# Table of density of states near the Fermi level and maximum atomic spin moment for crystals that contain nickel

For each of 10 crystals that contain nickel, the table gives density of states near the Fermi level and maximum atomic spin moment. The values come from calculations with PBEsol, carried out in SIESTA. All structures had been relaxed with PBE before these calculations.

| crystal | structure | DOS within 0.2 eV of the Fermi level (states/eV per atom) | max. spin moment of an atom (μB) |
|---|---|---|---|
| FeNi2Rh | P3m1 | 1.6 | 2.686 |
| NiPt | P4/mmm | 1.5 | 0.765 |
| MnCoNi6 | C2/m | 1.3 | 3.104 |
| FeNi6Pt | Pmm2 | 1.3 | 2.982 |
| Co3Ni2Pt2 | I4/mmm | 1.3 | 1.781 |
| FeNi2Pt | C2/m | 1.3 | 2.811 |
| LuNi5 | P6/mmm | 1.0 | 0.377 |
| Fe2Co3Ni3 | P-4m2 | 0.8 | 2.803 |
| FeNiP | P-62m | 0.7 | 1.447 |
| MnNiTeSe | P3m1 | 0.5 | 3.890 |

The maximum atomic spin moment is largest for MnNiTeSe (3.890 μB) and smallest for LuNi5 (0.377 μB). Sorting the entries by density of states near the Fermi level does not bring the maximum atomic spin moment into any clear order.